# Calculated formation energy and band gap of crystals of space group Amm2

Listed below are the formation energy and band gap of 10 crystals of space group Amm2, as calculated with PBEsol in CP2K 2026.2. No calculation is needed for the mean atomic mass, which follows from the formula alone.

| crystal | formation energy (eV/atom) | band gap (eV) | mean atomic mass (u) |
|---|---|---|---|
| Na3TaNb2O9 | -2.63 | 2.0 | 38.65 |
| GeSiO3 | -1.92 | 2.6 | 29.74 |
| Zr3TiS8 | -1.37 | 0.5 | 48.17 |
| Zr3HfSe8 | -1.08 | 0.2 | 90.33 |
| ScTiPt2 | -1.03 | 0.0 | 120.75 |
| NiPd5Ge3 | -0.47 | 0.0 | 89.85 |
| AlGa2InP4 | -0.39 | 1.0 | 50.64 |
| Ag2BrCl | -0.38 | 0.2 | 82.77 |
| Ni3PtSi2Ge2 | -0.35 | 0.0 | 71.57 |
| PtIr3Si2Ge2 | -0.29 | 0.0 | 121.65 |

Sorting by mean atomic mass brings out a trend: the band gap is mostly smaller where the mean atomic mass is higher, even if not in every case. One exception is Zr3HfSe8: its mean atomic mass is higher than that of Ni3PtSi2Ge2 (90.33 u against 71.57 u), yet its band gap is larger, at 0.2 eV against 0.0 eV.